Listed here are 8 point defects in crystals that contain chlorine with their substitution energy, change in volume per atom and distance to the site's neighbours. The values were calculated with SevenNet-l3i5, using SevenNet 0.13.0.

```
crystal     crystal structure                                                             defect  substitution energy (eV)  change in volume (%)  mean distance to neighbours (Å)
Cs2AgBiCl6              Fm-3m                                         Si-doped, cell of 40 atoms                      0.51                −2.706                            2.268
Na3Ag2Cl5                R-3m                                          O-doped, cell of 30 atoms                      2.47                −2.483                            2.385
K2PtCl4                P4/mmm                                          S-doped, cell of 28 atoms                      1.69                −0.186                            2.158
RbNiCl3              P6_3/mmc                                         Co-doped, cell of 30 atoms                     −0.16                 0.066                            2.406
CsRbCl2                P4/mmm  Ba-doped, +2% biaxial strain in the (001) plane, cell of 32 atoms                     −2.00                 0.221                            3.332
CsCl                CsCl type                                         Br-doped, cell of 32 atoms                      0.26                 0.890                            3.709
Ca2NCl                  P-3m1                                          C-doped, cell of 36 atoms                      3.39                 1.054                            2.507
K2NaCl3                 P-3m1                                          S-doped, cell of 24 atoms                      3.22                 1.230                            3.157
```

A larger distance to the site's neighbours generally goes with a larger change in volume per atom in this table, with some exceptions. One exception is Ba-doped CsRbCl2: its distance to the site's neighbours of 3.332 Å is larger than the 2.507 Å of C-doped Ca2NCl, but its change in volume per atom, 0.221 %, is smaller than that of C-doped Ca2NCl, 1.054 %.